Calculated minimum direct gap, ionisation energy and surface energy of films with (11-20) faces that contain sulfur

Calculations with PBEsol in Quantum ESPRESSO gave the minimum direct gap, ionisation energy and surface energy of 20 films with (11-20) faces that contain sulfur, which are collected in this table.

| crystal | crystal structure | film | minimum direct gap (eV) | ionisation energy (eV) | surface energy (J/m²) |
|---|---|---|---|---|---|
| Hf2SN2(11-20) | P6_3/mmc | 3.6 Å | 1.083 | 5.50 | 1.563 |
| Ca3SeS2(11-20) | P-6m2 | 10.0 Å | 2.080 | 4.43 | 0.854 |
| BaCaS2(11-20) | R-3m | 8.5 Å | 2.221 | 4.16 | 0.748 |
| AlInS3(11-20) | R3c | 6.3 Å | 1.241 | 6.12 | 0.560 |
| Zn2BeS3(11-20) | P3m1 | 5.5 Å | 2.558 | 6.20 | 0.559 |
| MgSnCS(11-20) | R3m | 3.8 Å | 0.976 | 5.27 | 0.554 |
| Sn2Pb3Se4S(11-20) | R3m | 6.4 Å | 0.487 | 4.34 | 0.491 |
| Mg2Zn3S5(11-20) | R3m | 3.9 Å | 3.068 | 6.31 | 0.459 |
| Zn3BeSeS3(11-20) | R3m | 7.5 Å | 2.608 | 6.02 | 0.411 |
| CdS(11-20) | wurtzite | 8.3 Å | 1.838 | 6.12 | 0.388 |
| CdPbSeS(11-20) | R3m | 6.0 Å | 1.813 | 5.01 | 0.351 |
| BeCdSeS(11-20) | R3m | 3.9 Å | 2.789 | 6.29 | 0.321 |
| ZnCdHgS3(11-20) | P3m1 | 8.0 Å | 1.420 | 5.89 | 0.318 |
| Zn3Te2S(11-20) | P3m1 | 6.2 Å | 1.908 | 5.45 | 0.315 |
| GaCuS2(11-20) | P3m1 | 3.7 Å | 2.006 | 5.54 | 0.307 |
| Zn4TeS3(11-20) | P3m1 | 3.9 Å | 2.904 | 5.95 | 0.287 |
| Zn4TeSe2S(11-20) | P3m1 | 10.0 Å | 1.670 | 5.36 | 0.281 |
| TlBiS2(11-20) | R-3m | 4.1 Å | 2.027 | 4.98 | 0.277 |
| MgCd3Te2S2(11-20) | R3m | 8.7 Å | 1.534 | 5.61 | 0.277 |
| Hg5Se2S3(11-20) | R3m | 4.2 Å | 1.257 | 5.39 | 0.150 |

No crystal in the table had a surface energy above that of Hf2SN2(11-20), which was 1.563 J/m², or below that of Hg5Se2S3(11-20), which was 0.150 J/m². Sorting the crystals by minimum direct gap did not bring the surface energies into any clear order.